**Computed ionisation energy, electron affinity and band gap of films that contain chlorine**

For 12 films that contain chlorine we calculated the ionisation energy, electron affinity and band gap with PBE in VASP, and the table collects the results. The crystal structures were relaxed beforehand with PBEsol, and these calculations start from those structures.

\begin{tabular}{lrrrrr}
\hline
crystal & crystal structure & film & ionisation energy (eV) & electron affinity (eV) & band gap (eV) \\
\hline
CaCl2(110) & fluorite & 11.7 Å & 6.169 & 1.652 & 4.52 \\
Cs2BrCl(11-20) & R-3m & 5.0 Å & 5.510 & 1.319 & 4.19 \\
CuCl(110) & zinc blende & 13.1 Å & 5.225 & 4.054 & 1.17 \\
BaSrCl4(101) & P4/mmm & 4.1 Å & 7.003 & 2.044 & 4.96 \\
Mg3H2Br2Cl2(100) & – & 7 Å, Br at the surface & 7.248 & 3.020 & 4.23 \\
Mg3H2I2Cl2(100) & – & 7 Å, I at the surface & 5.634 & 3.143 & 2.49 \\
Li3Al3Cl2F10(110) & – & 9 Å, Cl at the surface & 8.162 & 2.787 & 5.38 \\
Cd2AsCl(11-20) & R3m & 8.8 Å & 5.170 & 4.273 & 0.90 \\
AgCl(10-10) & wurtzite & 3.6 Å & 5.529 & 3.675 & 1.85 \\
Cd2PCl(11-20) & – & 9 Å, P at the surface & 5.308 & 4.356 & 0.95 \\
Li4PCl(11-20) & R-3m & 10.5 Å & 4.037 & 2.756 & 1.28 \\
Cs2TiCl6(111) & Fm-3m & 5.9 Å & 6.647 & 4.245 & 2.40 \\
\hline
\end{tabular}

If you scan the band gap column, the top value belongs to Li3Al3Cl2F10(110) with 5.38 eV and the bottom value to Cd2AsCl(11-20) with 0.90 eV. If you sort by ionisation energy, the band gap tends to climb along with it. It is a tendency, not a strict rule. Not every pair fits. For Cd2PCl(11-20) the ionisation energy is 5.308 eV and for Li4PCl(11-20) it is 4.037 eV, so Cd2PCl(11-20) is ahead there. Its band gap, however, is smaller: 0.95 eV for Cd2PCl(11-20), 1.28 eV for Li4PCl(11-20). The same thing happens with Cs2TiCl6(111) and Cs2BrCl(11-20). Cs2TiCl6(111) has a higher ionisation energy than Cs2BrCl(11-20) (6.647 eV versus 5.510 eV), and still its band gap is smaller, 2.40 eV compared with 4.19 eV. Cs2BrCl(11-20) and AgCl(10-10) have nearly the same ionisation energy, 5.510 eV and 5.529 eV, but their band gap differs clearly: 4.19 eV against 1.85 eV.